Films that contain caesium: ionisation energy and minimum direct gap

The 9 films that contain caesium in the following table are characterised by their ionisation energy and minimum direct gap, each value being the result of a calculation with HSE06@PBE in GPAW. All structures had first been relaxed with r2SCAN, and the present calculations were carried out on these relaxed structures.

```
crystal	crystal structure	film	ionisation energy (eV)	minimum direct gap (eV)
CsAsF6(11-20)	R-3	7.4 Å	11.1	8.340
CsSbF6(11-20)	R-3	3.8 Å	11.2	8.136
CsClO3(11-20)	R3m	9.5 Å	7.4	6.914
CsKF2(110)	P4/mmm	5.7 Å	6.8	6.125
CsGaS2(001)	C2/c	11.0 Å	6.1	3.823
Cs2PtBr6(110)	Fm-3m	7.5 Å	7.2	2.731
CsAuBr3(100)	I4/mmm	7.6 Å	7.0	2.316
CsAuO(100)	Cmcm	11.6 Å	3.6	2.239
Cs2PdI6(100)	I4/mmm	4.6 Å	6.4	1.770
```

Among these crystals the minimum direct gap is largest for CsAsF6(11-20), at 8.340 eV, and smallest for Cs2PdI6(100), at 1.770 eV. Comparing the minimum direct gap with the ionisation energy, one finds that the two mostly rise together, a larger minimum direct gap going with a higher ionisation energy in most of the table. The tendency does not hold everywhere. Compared with Cs2PtBr6(110), CsKF2(110) has the larger minimum direct gap (6.125 eV against 2.731 eV) but an ionisation energy that is lower, 6.8 eV against 7.2 eV. A mean minimum direct gap of 7.534 eV is found for the 3 crystals that contain fluorine, and of 3.299 eV for the rest.